The Fermi velocities given here for 7 crystals that contain vanadium are calculated values, obtained with WC in Elk. Before the present calculations, all structures had been relaxed using LDA. The mean atomic mass follows from the composition and is therefore not a calculated result.

| crystal | mean Fermi velocity (×10⁵ m/s) | mean atomic mass (u) |
|---|---|---|
| VMn (CsCl type) | 5.6 | 53 |
| VC (rock salt) | 4.9 | 31 |
| VC (P6_3/mmc) | 3.7 | 31 |
| VRu (CsCl type) | 3.3 | 76 |
| VC (NiAs type) | 2.8 | 31 |
| VFe (CsCl type) | 2.8 | 53 |
| VC (WC type) | 2.7 | 31 |

The Fermi velocity shows no clear dependence on the mean atomic mass among these crystals. Values of Fermi velocity extend from 2.7 ×10⁵ m/s, calculated for VC (WC type), up to 5.6 ×10⁵ m/s, calculated for VMn.